Below we give the minimum direct gaps for 10 crystals that contain hydrogen, as calculated with r2SCAN in VASP. We relax all crystal structures with PBE+D3(BJ) before these calculations. The mean atomic mass does not come from the calculations but follows directly from the formula.

| crystal | structure | mean atomic mass (u) | minimum direct gap (eV) |
|---|---|---|---|
| MgAl2H8 | P-3m1 | 8 | 5.6 |
| MgH2O2 | P-3m1 | 12 | 5.3 |
| ZrP2H2O6 | P-3m1 | 23 | 4.8 |
| Mg2H2O3 | P-3m1 | 14 | 4.7 |
| LiP2HO6 | R32 | 17 | 3.8 |
| AsHO3 | R-3 | 25 | 3.4 |
| AuBiH4O4 | P2/m | 47 | 3.0 |
| HgH4C4N2Cl2 | C2/m | 27 | 2.8 |
| LiAs2HO6 | R32 | 25 | 1.3 |
| TiH2Br2 | Cmmm | 42 | 1.1 |

A larger minimum direct gap mostly goes with a lower mean atomic mass in this set. One exception is AuBiH4O4: its minimum direct gap is larger than that of LiAs2HO6 (3.0 eV against 1.3 eV), yet its mean atomic mass is higher (47 u against 25 u). Of all entries, MgAl2H8 shows the largest minimum direct gap, at 5.6 eV, while TiH2Br2 shows the smallest minimum direct gap, at 1.1 eV.